### Values of Young's modulus and volume per atom calculated for crystals of three elements

For 13 crystals of three elements, the Young's modulus and volume per atom given below were calculated with SevenNet-0+D3(BJ) in SevenNet.

| crystal | structure | Young's modulus (GPa) | volume per atom (Å³) |
|---|---|---|---|
| Sc4AlN5 | C2/m | 302.4 | 10.613 |
| ZrGeO4 | Cmmm | 253.6 | 11.321 |
| Sc4Zr3O12 | R-3 | 203.4 | 12.181 |
| TiSiO4 | P2 | 39.7 | 15.799 |
| ScNbAs2 | P-6m2 | 87.1 | 18.574 |
| Mo2TeS3 | Imm2 | 45.8 | 19.462 |
| AlGa4As5 | R3m | 73.0 | 22.869 |
| In4Se3S3 | P2/m | 31.2 | 23.965 |
| GeSn2Se6 | C2/m | 28.5 | 24.715 |
| ZrHfSe4 | I-4m2 | 59.0 | 25.157 |
| Sb4Se5S | Pmn2_1 | 32.6 | 25.743 |
| MgGeBr6 | R3 | 15.0 | 29.430 |
| Cs3RbH4 | Pm-3m | 21.3 | 30.233 |

No crystal in the table exceeds Cs3RbH4 in volume per atom, at 30.233 Å³, and none falls below Sc4AlN5, at 10.613 Å³. The Young's modulus broadly decreases as the volume per atom increases across the table. Compared with TiSiO4, AlGa4As5 has a larger volume per atom (22.869 Å³ against 15.799 Å³) but a higher Young's modulus (73.0 GPa against 39.7 GPa), contrary to the trend. Splitting the table into the 3 crystals that contain oxygen and the rest gives a mean volume per atom of 13.100 Å³ for the first group and 23.076 Å³ for the second.